Listed below are 8 point defects in crystals that contain beryllium. For each, the change in volume per atom and gap between filled and empty levels were calculated with r2SCAN, using VASP 6.6.1.

\begin{tabular}{lrrrr}
\hline
crystal & crystal structure & defect & change in volume (\%) & gap between filled and empty levels (eV) \\
\hline
BeCd3Se2S2 & Cmm2 & In-doped, cell of 32 atoms & 4.2 & 0.0 \\
Be2GaCuSe4 & I-42m & Ag-doped, cell of 32 atoms & 1.7 & 2.0 \\
BeSe & zinc blende & 6.25\% I & 2.0 & 0.0 \\
BeSnAs2 & I-42d & Si-doped, cell of 32 atoms & -1.9 & 1.0 \\
BeTe & zinc blende & Sb-doped, cell of 32 atoms & -0.3 & 0.0 \\
Be2SiGeAs4 & I-4 & Te-doped, cell of 32 atoms & 1.9 & 0.0 \\
ZnBeSi2As4 & I-4 & Hg-doped, cell of 32 atoms & 1.5 & 1.4 \\
BeO & P4\_2/mnm & Zn-doped, cell of 32 atoms & 4.1 & 6.7 \\
\hline
\end{tabular}

Knowing the gap between filled and empty levels of a crystal here gives no clear hint about its change in volume per atom.